# Crystals that contain rhodium and their shear modulus, elastic constant C11, maximum zone-centre phonon frequency without LO shift and formation energy

Here we have 13 crystals that contain rhodium, and for each of them the shear modulus, elastic constant C11, maximum zone-centre phonon frequency without LO shift and formation energy as calculated with SevenNet-0. The calculations were run in SevenNet.

| crystal | structure | shear modulus (GPa) | C11 (GPa) | max. phonon at Γ, no LO shift (cm⁻¹) | formation energy (eV/atom) |
|---|---|---|---|---|---|
| Al2RhRu | P4/mmm | 57.5 | 254 | 371.59 | -0.93 |
| RhW | WC type | 50.3 | 342 | 198.94 | -0.22 |
| HfRhSi | P-62m | 43.3 | 231 | 338.17 | -1.07 |
| Al3CoNiRh | P3m1 | 40.8 | 249 | 278.59 | -0.79 |
| AlAgRhRu | F-43m | 12.3 | 175 | 221.14 | -0.07 |
| CoRh | WC type | 57.5 | 213 | 259.52 | 0.08 |
| CuRh | WC type | 56.0 | 286 | 241.66 | 0.07 |
| CuRh2Mo2 | I4mm | 46.3 | 349 | 236.24 | -0.13 |
| CoRh2 | fluorite | 22.1 | 204 | 229.29 | 0.43 |
| Al2CoRh | P4/mmm | 52.5 | 236 | 350.67 | -0.86 |
| Co2Rh | P-3m1 | 68.8 | 381 | 310.76 | 0.05 |
| LiYRhSb | F-43m | 22.0 | 122 | 324.89 | -0.79 |
| KInRh | half-Heusler | 17.9 | 81 | 160.40 | 0.25 |

As a rule, though not a strict one, the crystals with a higher shear modulus are also those with a higher elastic constant C11. The tendency does not always hold. For CoRh the shear modulus is 57.5 GPa, for CuRh2Mo2 it is 46.3 GPa. The elastic constant C11 of CoRh is 213 GPa, which is lower than the 349 GPa of CuRh2Mo2. Of all the crystals listed, Co2Rh has the highest shear modulus (68.8 GPa) and AlAgRhRu the lowest (12.3 GPa).